Table of volume per atom and density for crystals that contain oxygen

Below are 11 crystals that contain oxygen with their volume per atom and density. The values come from calculations with PET-OMat-S, run in UPET 0.3.1. The mean atomic mass was not calculated with the other values. It is taken from the formula.

```
crystal     structure  mean atomic mass (u)  volume per atom (Å³)  density (g/cm³)
GeO2           I4/mmm                  34.9                  21.7            2.666
PbO2         P4_2/mnm                  79.7                  14.8            8.917
InGaZnO4         Imma                  44.8                  12.0            6.182
BiO2         I4_1/amd                  80.3                  18.2            7.347
CaCoSi2O6        C2/c                  25.1                  11.5            3.627
Zr2N2O         I4/mmm                  45.3                  17.9            4.199
Sr2LaNbO6        Pmm2                  50.3                  18.1            4.610
LiTiC2O6          R32                  17.5                  10.3            2.832
Li16Nb2N8O        R-3                  15.7                   9.7            2.683
SrCaZrHfO6      F-43m                  49.3                  14.2            5.784
GeSn3O8            P2                  46.4                  11.6            6.618
```

Where the mean atomic mass is higher, the volume per atom is mostly larger as well. An exception is PbO2. It has a higher mean atomic mass than GeO2 (79.7 u and 34.9 u), yet a smaller volume per atom (14.8 Å³ and 21.7 Å³). Of these crystals, GeO2 has the largest volume per atom, at 21.7 Å³. Li16Nb2N8O has the smallest volume per atom, at 9.7 Å³. For mean atomic mass, InGaZnO4 and Zr2N2O are close, at 44.8 u and 45.3 u. For volume per atom they are far apart, at 12.0 Å³ and 17.9 Å³.